This table covers 9 point defects in crystals that contain tellurium. Its columns show the gap between filled and empty levels and defect formation energy. Each value is the result of a calculation with PBE, done in Quantum ESPRESSO.

| crystal | crystal structure | defect | gap between filled and empty levels (eV) | defect formation energy (eV) |
|---|---|---|---|---|
| TeSe2 | P4_32_12 | Se-on-Te antisite, cell of 24 atoms | 0.48 | 0.6 |
| CrSiTe3 | – | Cr-on-Si antisite, sheet, cell of 30 atoms | 0.26 | 1.2 |
| Bi2Sb2Te3Se3 | – | Te vacancy (next to 3 Sb), sheet, cell of 19 atoms | 0.21 | 1.2 |
| RuTeSe | Pmn2_1 | Ru-on-Se antisite, cell of 24 atoms | 0.14 | 3.2 |
| Ge2SnTe3 | Cm | Te vacancy (site 3 of 3), cell of 23 atoms | 0.10 | 2.1 |
| GeSb2Te2S2 | – | S-on-Te antisite (next to 3 Sb), sheet, cell of 28 atoms | 0.09 | -0.2 |
| CdPbTeSe | R3m | Te-on-Se antisite, −0.5% biaxial strain in the (0001) plane, cell of 28 atoms | 0.05 | 0.4 |
| SnTe | rock salt | Cu interstitial, cell of 33 atoms | 0.00 | 1.1 |
| Cd3TeSeS | P3m1 | Cd interstitial, cell of 25 atoms | 0.00 | 1.8 |

The Ru-on-Se antisite in RuTeSe has the highest defect formation energy in the table, at 3.2 eV. The S-on-Te antisite in GeSb2Te2S2 has the lowest, at -0.2 eV. Knowing the gap between filled and empty levels of a crystal in this table tells you little about its defect formation energy.

The defect energies refer to the pure elements as the source and sink of atoms. The defects themselves are neutral.